A table of crystals of space group P4/mmm with Drude plasma energy, shear modulus and elastic constant C44

So we have 9 crystals of space group P4/mmm. For each, the table shows the Drude plasma energy, shear modulus and elastic constant C44, calculated with PBEsol. The code was the unnamed code.

| crystal | Drude plasma energy (eV) | shear modulus (GPa) | C44 (GPa) |
|---|---|---|---|
| InNi2Au | 3.53 | 67.32 | 98 |
| Ti2GaMo | 4.23 | 61.42 | 54 |
| HfNbSi2 | 4.41 | 52.69 | 22 |
| MgTiPt2 | 5.00 | 80.75 | 100 |
| La2CuAu | 5.08 | 19.59 | 23 |
| TiAg3 | 5.38 | 35.07 | 60 |
| NbAl2Ir | 5.41 | 75.13 | 113 |
| TiIr2W | 6.55 | 125.61 | 132 |
| Zn2CuPd | 7.94 | 31.94 | 90 |

The elastic constant C44 runs from 22 GPa for HfNbSi2 up to 132 GPa for TiIr2W. Now compare the shear modulus with the elastic constant C44. A higher shear modulus mostly comes with a higher elastic constant C44. But look at Ti2GaMo and Zn2CuPd. Ti2GaMo has the higher shear modulus, 61.42 GPa against 31.94 GPa. Yet its elastic constant C44 is lower: 54 GPa against 90 GPa.